Crystals that contain aluminium, calculated band gap and effective electron mass

Table lists 17 crystals that contain aluminium with band gap and effective electron mass, calculated with mBJ in VASP. Relaxation was done separately, with PBEsol. Mean atomic mass is not a calculated result. It follows from the formula.

| crystal | band gap (eV) | mean atomic mass (u) | electron mass (mₑ) |
|---|---|---|---|
| AlGa2InSb2As2 (Pm) | 0.693 | 84 | 0.12 |
| AlInSe3 (R-3c) | 0.715 | 76 | 0.09 |
| YSc4AlN6 (Pm) | 1.123 | 32 | 0.35 |
| Al3InSb2As2 (Pm) | 1.296 | 74 | 0.26 |
| Al5Sb3As2 (I-4m2) | 1.447 | 65 | 0.22 |
| ScAlN2 (P4/mmm) | 1.666 | 25 | 0.37 |
| AlGaAg2O4 (C2/m) | 1.695 | 47 | 0.38 |
| Al3As2P (P3m1) | 2.116 | 44 | 0.36 |
| AlInS3 (R-3c) | 2.364 | 48 | 0.20 |
| ZnAlInSe4 (I-4) | 2.454 | 75 | 0.24 |
| Sc2AlBiO6 (Cm) | 2.566 | 42 | 1.12 |
| Al3P2N (Cmc2_1) | 2.743 | 26 | 0.40 |
| Lu2ScAlO6 (P4/mmm) | 4.443 | 52 | 0.60 |
| ScAl2GaO6 (Imm2) | 4.588 | 26 | 0.89 |
| ScAl4Ga2InO12 (Pm) | 4.853 | 30 | 0.48 |
| AlSbO4 (P3_221) | 4.866 | 35 | 0.69 |
| Al3InO6 (R-3) | 5.425 | 29 | 0.48 |

In most rows a larger band gap goes with a larger effective electron mass. Al3InO6 vs Sc2AlBiO6: the band gap of Al3InO6 is larger (5.425 eV vs 2.566 eV), its effective electron mass smaller (0.48 mₑ vs 1.12 mₑ). Contrary to the trend. The 7 crystals that contain oxygen average 0.66 mₑ in effective electron mass. The others average 0.26 mₑ. Sc2AlBiO6 has the largest effective electron mass in the table, 1.12 mₑ. AlInSe3 has the smallest, 0.09 mₑ.